### The change in volume per atom and maximum atomic spin moment of point defects in crystals that contain titanium

Collected here are the change in volume per atom and maximum atomic spin moment of 9 point defects in crystals that contain titanium, as obtained from r2SCAN calculations in VASP.

| crystal | crystal structure | defect | change in volume (%) | max. spin moment of an atom (μB) |
|---|---|---|---|---|
| TiSiC2 | P3m1 | Nb-doped, cell of 36 atoms | 0.654 | 0.137 |
| SrTiO3 | cubic perovskite | In-doped, cell of 40 atoms | -0.162 | 0.483 |
| TiH2 | fluorite | Mn-doped, cell of 24 atoms | -0.425 | 3.688 |
| Ti3CrN4 | P4/mmm | P-doped, cell of 32 atoms | 4.049 | 2.813 |
| Y3TiO6 | P-62m | 8.33% P | 5.319 | 0.332 |
| EuTiO3 | I4/mcm | 16.7% N | -0.524 | 6.227 |
| MgTiO3 | R3c | Sb-doped, cell of 40 atoms | 1.460 | 0.164 |
| Ti3Al2W3C4 | P-3m1 | 16.7% Fe | -0.147 | 3.104 |
| TiCo2Sn | Heusler | In-doped, cell of 32 atoms | -0.058 | 1.217 |

The change in volume per atom spans from -0.524 % for EuTiO3 with 16.7% N up to 5.319 % for Y3TiO6 with 8.33% P. Where the maximum atomic spin moment is larger, the change in volume per atom is mostly smaller. Against this trend, P-doped Ti3CrN4 has a larger maximum atomic spin moment than Nb-doped TiSiC2 (2.813 μB and 0.137 μB), but a change in volume per atom that is larger, 4.049 % as opposed to 0.654 %.